## Calculated change in volume per atom, distance to the site's neighbours and substitution energy for point defects in crystals that contain niobium

This memo reports change in volume per atom, distance to the site's neighbours and substitution energy for 6 point defects in crystals that contain niobium. All values come from r2SCAN+SOC calculations in the unnamed code.

```
crystal	crystal structure	defect	change in volume (%)	mean distance to neighbours (Å)	substitution energy (eV)
KNbO3	Amm2	Sr-doped, cell of 30 atoms	-1.5	2.784	-2.33
Nb3Au2	I4/mmm	Pt-doped, cell of 25 atoms	-0.3	3.016	-0.63
NbIr	P4/mmm	Ti-doped, cell of 32 atoms	-0.3	2.810	-0.47
Nb3In	Pm-3n	Ta-doped, cell of 32 atoms	0.0	3.078	0.09
NbS	NiAs type	Te-doped, cell of 36 atoms	2.8	2.806	2.44
NbN	WC type	Ge-doped, cell of 36 atoms	0.2	2.356	5.10
```

The substitution energy ranges from -2.33 eV for Sr-doped KNbO3 up to 5.10 eV for Ge-doped NbN. In general, where the substitution energy is higher, the change in volume per atom is larger too. Compare Ge-doped NbN and Te-doped NbS. The substitution energy of Ge-doped NbN is higher, 5.10 eV against 2.44 eV, yet its change in volume per atom of 0.2 % is smaller than the 2.8 % of Te-doped NbS. Each defect is neutral, and its energy counts atoms as exchanged with the pure elements.